For 7 crystals of space group Cm, the Debye temperature and bulk modulus were calculated with PET-OMAD-S in UPET and collected in the table below.

| crystal | elastic Debye temperature (K) | bulk modulus (GPa) |
|---|---|---|
| NaSiGeN3 | 710 | 164.4 |
| Nb2As3P | 411 | 128.7 |
| AlGa6Sb2As5 | 293 | 58.3 |
| Mg5HgSe2S4 | 238 | 52.9 |
| SiGe2Pb | 233 | 54.2 |
| ZnCd4Se3S2 | 209 | 56.3 |
| SiPb2C | 157 | 55.4 |

The table showed a tendency for crystals of higher bulk modulus to have a higher Debye temperature. Not every crystal followed this tendency. ZnCd4Se3S2, with a bulk modulus of 56.3 GPa, had a higher bulk modulus than Mg5HgSe2S4 (52.9 GPa), yet its Debye temperature of 209 K was lower than the 238 K of Mg5HgSe2S4.